The table lists the minimum direct gaps of 14 crystals that contain zinc, calculated with PBEsol in SIESTA 5.4.2. Before these calculations, the crystal structures were relaxed with PBE. We take the mean atomic mass from the chemical formula. No calculation is needed for it.

```
crystal,mean atomic mass (u),minimum direct gap (eV)
Mg3ZnSi2O8 (R-3m),23.0,3.4
ZnAl2O4 (spinel),26.2,3.9
Ca2ZnO3 (Immm),32.3,2.8
Zn2Al2CdO6 (R3m),35.7,0.8
Mg2ZnCdO4 (Amm2),36.3,1.4
ZnAlInO4 (R3m),38.7,1.8
Zn4AlInO7 (P6_3/mmc),39.6,1.3
Zn8SeS7 (P3m1),51.7,1.6
Sr2ZnWO6 (P2_1/c),52.0,3.2
Zn4CdTeS4 (R3m),63.0,0.2
ZnCdSeS (P3m1),72.2,0.7
Zn2Cd3Se3S2 (Cm),76.9,0.9
ZnCd5Se5S (Pm),87.9,0.5
ZnSn5Se5S (Pm),90.5,1.0
```

When we move to crystals whose mean atomic mass is higher, the minimum direct gap mostly becomes smaller. Sr2ZnWO6 runs against this tendency: its mean atomic mass is higher than that of Zn2Al2CdO6 (52.0 u against 35.7 u), yet its minimum direct gap is larger (3.2 eV against 0.8 eV). A similar mean atomic mass, 51.7 u for Zn8SeS7 and 52.0 u for Sr2ZnWO6, does not bring a similar minimum direct gap. The values are 1.6 eV and 3.2 eV.